### Electron affinity and band gap of films that contain chlorine

For 17 films that contain chlorine, the electron affinity and band gap were calculated with HSE06@PBE, using GPAW, and the results are collected in the following table. Prior to these calculations, all structures were relaxed with PBE.

| crystal | crystal structure | film | electron affinity (eV) | band gap (eV) |
|---|---|---|---|---|
| Cs2BrCl(10-10) | R-3m | 8.9 Å | 1.75 | 4.313 |
| K2PdCl6(111) | Fm-3m | 11.5 Å | 5.34 | 2.538 |
| CsNaCl2(11-20) | R-3m | 6.7 Å | 1.28 | 5.211 |
| Li4Cl3F(10-10) | – | 14 Å, F at the surface | 1.08 | 6.988 |
| K2PtCl6(111) | Fm-3m | 11.5 Å | 4.48 | 3.354 |
| Na5I2Cl3(100) | C2/m | 6.1 Å | 2.35 | 4.043 |
| BaSrCl2F2(110) | Imma | 4.3 Å | 1.70 | 6.813 |
| BiSeCl(010) | Pnma | 6.2 Å | 4.07 | 2.190 |
| CsKSnCl6(110) | F-43m | 3.7 Å | 3.81 | 4.311 |
| Tl2SnCl6(111) | Fm-3m | 5.9 Å | 4.30 | 3.914 |
| KClO4(001) | – | 7 Å, O at the surface | 1.41 | 7.417 |
| Rb5H4Cl(001) | I4/mmm | 12.4 Å | 0.72 | 3.626 |
| CsAgCl2(001) | Cmcm | 8.7 Å | 2.45 | 4.199 |
| Ag2BrCl(11-20) | R-3m | 6.1 Å | 4.49 | 2.147 |
| Cs2PbCl6(110) | Fm-3m | 3.8 Å | 5.25 | 2.910 |
| LiYNCl(11-20) | R3m | 3.5 Å | 1.56 | 2.807 |
| BaClF(100) | P4/nmm | 11.1 Å | 0.98 | 6.185 |

The electron affinity ranges from 0.72 eV for Rb5H4Cl(001) to 5.34 eV for K2PdCl6(111). The table shows a broad inverse tendency: where the band gap is larger, the electron affinity is usually smaller. One departure concerns BaSrCl2F2(110) and Rb5H4Cl(001). With a band gap of 6.813 eV, BaSrCl2F2(110) exceeds Rb5H4Cl(001) (3.626 eV), while its electron affinity, at 1.70 eV, is larger than that of Rb5H4Cl(001), at 0.72 eV. A similar exception is presented by CsKSnCl6(110) and LiYNCl(11-20). Of the two, CsKSnCl6(110) has the larger band gap (4.311 eV and 2.807 eV, respectively), while its electron affinity of 3.81 eV is nonetheless larger than the value of 1.56 eV obtained for LiYNCl(11-20). The mean electron affinity is 1.25 eV among the 3 crystals that contain fluorine and 3.09 eV among those that do not.